## The distance to the site's neighbours and change in volume per atom of point defects in crystals that contain hafnium

For 11 point defects in crystals that contain hafnium, the distance to the site's neighbours and change in volume per atom were calculated with SevenNet-l3i5 using SevenNet 0.13.0, and the results are given in the following table.

| crystal | crystal structure | defect | mean distance to neighbours (Å) | change in volume (%) |
|---|---|---|---|---|
| Hf2Al4C5 | R-3m | 8.33% In | 2.26 | 2.1 |
| Zr3HfC4 | Pm-3m | Ti-doped, cell of 32 atoms | 2.28 | -1.3 |
| Hf2Ti3N5 | R-3m | 16.7% Zr | 2.30 | 2.4 |
| Zr3HfCN3 | R3m | O-doped, cell of 32 atoms | 2.35 | -0.1 |
| HfFe2 | cubic Laves | Zn-doped, cell of 24 atoms | 2.51 | 0.5 |
| ZrHf6N7 | C2/m | 14.3% Cl | 2.54 | 5.1 |
| Hf3N4 | I-43d | Ge-doped, cell of 28 atoms | 2.56 | 5.8 |
| Hf4S7O | P1 | 7.14% Cl | 2.67 | 0.6 |
| HfCoPt6 | P4/mmm | Au-doped, cell of 32 atoms | 2.85 | 1.3 |
| Hf4AlN3 | P6_3/mmc | 25% Si | 3.00 | -0.8 |
| Hf5Si3 | P6_3/mcm | 10% Zr | 3.20 | 0.5 |

Within this table, the change in volume per atom showed no consistent dependence on the distance to the site's neighbours. The largest change in volume per atom in the table was that of Ge-doped Hf3N4 (5.8 %), and the smallest was that of Ti-doped Zr3HfC4 (-1.3 %). The crystals Hf2Al4C5 with 8.33% In and Ti-doped Zr3HfC4 had nearly the same distance to the site's neighbours (2.26 Å and 2.28 Å) but clearly different values of change in volume per atom (2.1 % and -1.3 %).